This table gives calculated values of formation energy, mean nearest-neighbour distance and density for 10 crystals of space group I4/mmm. The calculations were done with vdW-DF-cx in SIESTA 5.4.2. The mean atomic mass is included for comparison. It follows from the formula rather than from the calculations.

| crystal | mean atomic mass (u) | formation energy (eV/atom) | mean nearest-neighbour distance (Å) | density (g/cm³) |
|---|---|---|---|---|
| Li4AgF5 | 23 | -2.6686 | 2.00 | 3.56 |
| Ca3SeO2 | 39 | -2.6117 | 2.39 | 3.49 |
| Li4AgCl5 | 31 | -1.8703 | 2.55 | 2.90 |
| Zr2HfCN2 | 67 | -1.8649 | 2.29 | 9.17 |
| Li4AgBr5 | 54 | -1.6917 | 2.72 | 4.18 |
| Li4AgI5 | 77 | -1.4619 | 2.97 | 4.82 |
| TaAl3 | 65 | -0.3004 | 2.72 | 6.88 |
| Nb2Se5 | 83 | -0.1750 | 2.45 | 3.49 |
| Al6Cu2Ru | 43 | -0.1634 | 2.52 | 4.35 |
| HgSb3 | 141 | 0.1404 | 3.24 | 9.01 |

Of the crystals in the table, HgSb3 has the highest formation energy, at 0.1404 eV/atom, and Li4AgF5 has the lowest, at -2.6686 eV/atom. As a rule, crystals with a higher mean atomic mass also have a higher formation energy, though there are exceptions. Compared with Al6Cu2Ru, Zr2HfCN2 has the higher mean atomic mass (67 u against 43 u), yet its formation energy of -1.8649 eV/atom is lower than the -0.1634 eV/atom of Al6Cu2Ru. Splitting the table in two is useful here: the 4 crystals that contain silver average -1.9231 eV/atom in formation energy, and the others average -0.8292 eV/atom.